The electron affinity, ionisation energy and band gap in this table come from LAK calculations in VASP and cover 7 films with (110) faces that contain oxygen. The crystal structures were relaxed with r2SCAN before these calculations.

| crystal | crystal structure | film | electron affinity (eV) | ionisation energy (eV) | band gap (eV) |
|---|---|---|---|---|---|
| AlPO4(110) | C222_1 | 10.2 Å | 2.6 | 8.52 | 5.911 |
| TaAlO4(110) | I4_1md | 9.2 Å | 4.6 | 8.37 | 3.749 |
| Nb2O5(110) | C2/m | 3.7 Å | 4.1 | 7.09 | 3.012 |
| HfSnO4(110) | I4_1md | 7.2 Å | 5.2 | 8.15 | 2.989 |
| Ba2YNbO6(110) | Fm-3m | 12.0 Å | 2.8 | 5.46 | 2.681 |
| TiO2(110) | I4_1/amd | 4.0 Å | 4.0 | 6.37 | 2.359 |
| ZnO(110) | rock salt | 9.1 Å | 4.8 | 5.36 | 0.537 |

Band gap ranges from 0.537 eV for ZnO(110) up to 5.911 eV for AlPO4(110). I see a general tendency for a larger band gap to go with a higher ionisation energy. One case against the trend: for Nb2O5(110) the band gap is 3.012 eV and the ionisation energy is 7.09 eV, for HfSnO4(110) the band gap is 2.989 eV and the ionisation energy is 8.15 eV. The larger band gap here comes with the lower ionisation energy.